## Crystals of space group Fm-3m that contain platinum and their bulk modulus and band gap

We calculated the bulk modulus and band gap of 9 crystals of space group Fm-3m that contain platinum with PBEsol, using VASP, and collected the results in the table.

\begin{tabular}{lrr}
\hline
crystal & bulk modulus (GPa) & band gap (eV) \\
\hline
LiPt7 & 256.12 & 0.00 \\
CoPt7 & 278.35 & 0.00 \\
GaPt7 & 270.06 & 0.00 \\
Na2PtH6 & 25.38 & 3.35 \\
Rb2PtCl6 & 13.74 & 1.80 \\
K2PtH6 & 17.93 & 3.85 \\
Rb2PtH6 & 16.07 & 3.92 \\
CuPt7 & 276.81 & 0.00 \\
CdPt7 & 259.57 & 0.00 \\
\hline
\end{tabular}

CoPt7 has the highest bulk modulus, 278.35 GPa, and Rb2PtCl6 the lowest, 13.74 GPa. There is a clear tendency in the table. Crystals whose band gap is larger usually have a bulk modulus that is lower. Rb2PtCl6 and K2PtH6 break the rule: K2PtH6 has a larger band gap (3.85 eV against 1.80 eV) and still a higher bulk modulus (17.93 GPa against 13.74 GPa). The 3 crystals that contain hydrogen have a mean bulk modulus of 19.79 GPa, the others one of 225.78 GPa.